**Sheets that contain tellurium compared by effective electron mass, effective hole mass, layer spacing and band gap**

Here we collect 6 sheets that contain tellurium and list their effective electron mass, effective hole mass, layer spacing and band gap. All values were calculated with r2SCAN+D3(BJ), using GPAW.

<table>
<tr><th>crystal</th><th>form</th><th>electron mass (mₑ)</th><th>hole mass (mₑ)</th><th>layer spacing (Å)</th><th>band gap (eV)</th></tr>
<tr><td>BiTeI</td><td>4 layers</td><td>0.3</td><td>0.94</td><td>7.076</td><td>0.54</td></tr>
<tr><td>WTeSe</td><td>3 layers</td><td>0.4</td><td>0.75</td><td>6.689</td><td>0.35</td></tr>
<tr><td>GaTeCl</td><td>2 layers</td><td>0.3</td><td>0.33</td><td>7.261</td><td>2.65</td></tr>
<tr><td>HgPbTe2</td><td>2 layers</td><td>0.1</td><td>0.73</td><td>8.231</td><td>0.32</td></tr>
<tr><td>BiTeCl</td><td>2 layers</td><td>0.2</td><td>1.42</td><td>6.375</td><td>1.25</td></tr>
<tr><td>Ga2TeS</td><td>2 layers</td><td>0.2</td><td>0.19</td><td>8.079</td><td>0.84</td></tr>
</table>

If we sort the table by effective hole mass, BiTeCl comes out on top with 1.42 mₑ and Ga2TeS at the bottom with 0.19 mₑ. Here effective hole mass and layer spacing tend to go in opposite directions: where the effective hole mass is larger, the layer spacing is mostly smaller. BiTeI and WTeSe run against this: BiTeI has the larger effective hole mass (0.94 mₑ against 0.75 mₑ), yet its layer spacing is larger (7.076 Å against 6.689 Å).